# Table of density and mean nearest-neighbour distance, crystals of space group P-3m1

The table lists density and mean nearest-neighbour distance for 18 crystals of space group P-3m1, calculated with PET-MAD-S 1.6 in UPET. The mean atomic mass column comes from the chemical formula, not from the calculations.

\begin{tabular}{lrrr}
\hline
crystal & density (g/cm³) & mean atomic mass (u) & mean nearest-neighbour distance (Å) \\
\hline
MgBe2P2 & 2.41 & 20.9 & 2.3089 \\
K3NaS2O8 & 2.73 & 23.7 & 1.8038 \\
Li2BrCl & 2.88 & 32.3 & 2.6420 \\
Mg2ZnS3 & 3.38 & 35.0 & 2.5727 \\
SrMg2N2 & 3.78 & 32.8 & 2.2800 \\
CaZn2P2 & 4.06 & 46.6 & 2.5267 \\
Cs4CuRhC4 & 4.37 & 74.6 & 2.2171 \\
YAl2Ge2 & 4.61 & 57.6 & 2.6202 \\
BaGa2H2 & 5.29 & 55.8 & 1.8743 \\
Ge2Sn & 5.37 & 88.0 & 2.5648 \\
AlGaCu2O4 & 5.74 & 36.0 & 1.8779 \\
Al2InN3 & 6.03 & 35.1 & 2.0957 \\
SrHfI2 & 7.29 & 130.0 & 3.1394 \\
TiNb2N3 & 7.37 & 45.9 & 2.1646 \\
ScTaInC & 8.71 & 88.2 & 2.4308 \\
V3WN4 & 9.10 & 49.1 & 2.0774 \\
NbWMo & 12.48 & 124.2 & 2.7601 \\
CrRe2 & 16.96 & 141.5 & 2.6006 \\
\hline
\end{tabular}

Density and mean atomic mass tend to rise together: where density is higher, mean atomic mass is usually higher. Al2InN3 and Cs4CuRhC4 go against this tendency. Al2InN3 has the higher density (6.03 g/cm³ against 4.37 g/cm³), yet its mean atomic mass is lower: 35.1 u against 74.6 u. Cs4CuRhC4 is less dense than Al2InN3 although its atoms are heavier. The reason is space: its volume per atom is 28.4 Å³, against 9.7 Å³ for Al2InN3. Density is mean atomic mass over volume per atom, so the extra room decides it. Of all entries, CrRe2 shows the highest density (16.96 g/cm³) and MgBe2P2 the lowest (2.41 g/cm³). Mean density: 3.19 g/cm³ for the 3 crystals that contain magnesium, 6.87 g/cm³ for the rest.